Outward shift of the neighbours and maximum shift of a host atom across silicon vacancies in crystals that contain nitrogen

The numbers below are calculated, not measured: outward shift of the neighbours and maximum shift of a host atom for 6 silicon vacancies in crystals that contain nitrogen, obtained with MACE-MPA-0+D3(BJ) in MACE 0.3.16.

```
crystal     crystal structure                                      defect  mean outward shift of neighbours (Å)  max. shift of a host atom (Å)
Si5GeN8                  R-3m  Si vacancy (4-fold site), cell of 27 atoms                                  0.11                          0.172
Si3Ge3N8                  P-6                Si vacancy, cell of 27 atoms                                  0.02                          0.183
Si2N2O                 Cmc2_1                Si vacancy, cell of 29 atoms                                  0.12                          0.263
Zn4Si3GeN8                 P1  Si vacancy (site 2 of 3), cell of 31 atoms                                  0.19                          0.246
Si3N4                  P6_3/m                Si vacancy, cell of 27 atoms                                  0.09                          0.129
Si2GeN4                    Cc  Si vacancy (site 2 of 2), cell of 27 atoms                                  0.23                          0.754
```

Looking down the columns, crystals with a larger maximum shift of a host atom usually also show a larger outward shift of the neighbours. For the Si vacancy in Si3Ge3N8 and the Si vacancy in Si5GeN8, the maximum shift of a host atom is 0.183 Å and 0.172 Å, and the outward shift of the neighbours is 0.02 Å and 0.11 Å. Here the crystal with the larger maximum shift of a host atom has the smaller outward shift of the neighbours, against the tendency. The outward shift of the neighbours ranges from 0.02 Å for the Si vacancy in Si3Ge3N8 up to 0.23 Å for the Si vacancy in Si2GeN4.